This entry recorded the substitution energy, change in volume per atom, maximum gap near the Fermi level and distance to the site's neighbours of 9 molybdenum-doped crystals. All values were calculated at the PBEsol level with the unnamed code.

| crystal | crystal structure | defect | substitution energy (eV) | change in volume (%) | max. gap near the Fermi level (eV) | mean distance to neighbours (Å) |
|---|---|---|---|---|---|---|
| Ta3VO10 | Amm2 | Mo-doped, cell of 42 atoms | 2.6 | 1.8 | 2.11 | 1.8659 |
| ZnO | wurtzite | Mo-doped, cell of 36 atoms | 3.0 | 2.7 | 0.78 | 1.9631 |
| ZnS | zinc blende | Mo-doped, cell of 32 atoms | 3.6 | 0.4 | 1.90 | 2.3148 |
| Ta2O5 | Cmmm | Mo-doped, cell of 28 atoms | 3.7 | -0.2 | 1.57 | 1.9630 |
| Ba4Ta2O9 | P6_3/m | Mo-doped, cell of 30 atoms | 3.7 | -0.8 | 2.83 | 1.8628 |
| YTaO4 | P2/c | Mo-doped, cell of 24 atoms | 3.8 | -0.4 | 2.49 | 2.0039 |
| MgSe | zinc blende | Mo-doped, cell of 54 atoms | 5.1 | 0.0 | 1.23 | 2.5677 |
| ZrO2 | P2_1/c | Mo-doped, cell of 24 atoms | 5.7 | -1.2 | 2.01 | 2.0985 |
| SrTiO3 | I4/mcm | Mo-doped, cell of 40 atoms | 7.9 | -1.3 | 1.65 | 2.6711 |

The substitution energy ranged from 2.6 eV for Mo-doped Ta3VO10 to 7.9 eV for Mo-doped SrTiO3. The crystals with the higher substitution energy generally had the smaller change in volume per atom. The tendency did not hold for Mo-doped MgSe and Mo-doped Ba4Ta2O9. With a higher substitution energy (5.1 eV against 3.7 eV), Mo-doped MgSe nevertheless had the larger change in volume per atom of the two (0.0 % against -0.8 %). Taken separately, the 4 crystals that contain tantalum averaged 3.5 eV in substitution energy, while the others averaged 5.1 eV. Only neutral defects were considered, and the energies assumed exchange of atoms with the pure elements.